## Crystals that contain gallium and their calculated net spin moment per atom and band gap

Calculated values of the net spin moment per atom and band gap are reported for 11 crystals that contain gallium. VASP 6.6.1 was used throughout, with PBEsol+U as the method. The structures used here were obtained from a preceding relaxation with PBEsol.

| crystal | structure | net moment per atom (μB) | band gap (eV) |
|---|---|---|---|
| EuGa3Pt | I4mm | 1.41 | 0.000 |
| NdGa3 | Cu3Au type | 0.00 | 0.000 |
| EuAl2GaPt | I4mm | 1.41 | 0.000 |
| GdMgGa | P-62m | 2.36 | 0.000 |
| La2TiGaO6 | P4/mmm | 0.09 | 0.000 |
| Gd2GaAu2Bi | P-6m2 | 2.49 | 0.000 |
| MnGa2S4 | I-4 | 0.71 | 1.938 |
| GaFeO3 | R32 | 0.00 | 2.430 |
| GdGa3O6 | R3 | 0.70 | 2.727 |
| Gd3GaO6 | R3 | 2.10 | 3.775 |
| GdGaO3 | R3c | 1.40 | 3.811 |

- The net spin moment per atom of EuAl2GaPt and GdGaO3 is almost the same (1.41 μB and 1.40 μB), but their band gap differs clearly (0.000 eV and 3.811 eV).
- Within this set, the net spin moment per atom and the band gap appear to be unrelated.
- A mean net spin moment per atom of 1.81 μB is obtained for the 5 crystals that contain gadolinium, and one of 0.60 μB for the remaining crystals.

It should be kept in mind that such calculations give no indication of whether every one of these crystals can be synthesized. Some are known only on paper.